## On the band gap and effective electron mass of crystals that contain magnesium

The table lists the band gap and effective electron mass of 14 crystals that contain magnesium, calculated with PBE in CP2K.

```
crystal               band gap (eV)  electron mass (mₑ)
Mg2Zn5CdTe8 (R3m)               0.9               0.086
MgZn2Cd2O5 (R3m)                0.3               0.096
Mg2Zn5CdSe8 (R3m)               0.9               0.100
MgZn2Se3 (P3m1)                 1.4               0.117
Mg3Zn5Se7S (Pm)                 1.5               0.129
MgZn4S5 (R3m)                   2.1               0.181
Mg6Te2SeS3 (P3m1)               1.2               0.217
BaSr2MgSn2O8 (P-3m1)            2.1               0.341
MgSiO3 (R32)                    4.7               0.367
Na2MgSi2O6 (R-3)                3.1               0.430
SrMgS2 (R-3m)                   2.7               0.431
Li2MgTa2O7 (I4/mmm)             2.2               0.472
MgPb2F6 (P-3m1)                 4.5               0.743
MgCdW2O8 (P2)                   3.1               2.387
```

No crystal here exceeds MgSiO3 in band gap, and none falls below MgZn2Cd2O5. A larger effective electron mass is, for the most part, accompanied by a larger band gap. The tendency does not hold for Li2MgTa2O7 and MgSiO3. Although Li2MgTa2O7 has a larger effective electron mass (0.472 mₑ, compared with 0.367 mₑ), its band gap is smaller: 2.2 eV against 4.7 eV. The tendency also fails for Mg6Te2SeS3 and Mg3Zn5Se7S. Of the two, Mg6Te2SeS3 has the larger effective electron mass, at 0.217 mₑ against 0.129 mₑ, while its band gap (1.2 eV) is smaller than that of Mg3Zn5Se7S (1.5 eV).